For 12 crystals of space group Cmm2, the density and minimum optical phonon frequency below were computed with PBE using VASP.

```
crystal      density (g/cm³)  min. optical phonon at Γ (cm⁻¹)
SiGeSn2O8               6.05                              138
BaZrAg2Te4              5.54                               22
Cu3AsSe2S2              4.95                              -50
WMoO6                   5.41                               26
Zr2HfSiO8               6.16                              -28
Si7Ge                   2.54                              104
ZrHfTi2Se8              5.53                               23
Si5Ge3                  3.45                               89
ZrHfTi2O8               5.80                              -78
Hf2SiSnO8               7.66                               83
Zr2TiSiO8               4.80                              -75
Sc2Al3In3N8             4.82                               97
```

The minimum optical phonon frequency does not follow the density in any clear way here. The 3 crystals that contain germanium average 4.01 g/cm³ in density, the others 5.63 g/cm³.

Any negative phonon frequency in the table is an imaginary one, and its presence means that this form of the structure is not stable. Whether every crystal here can be made is not shown by such calculations, and some exist only on paper.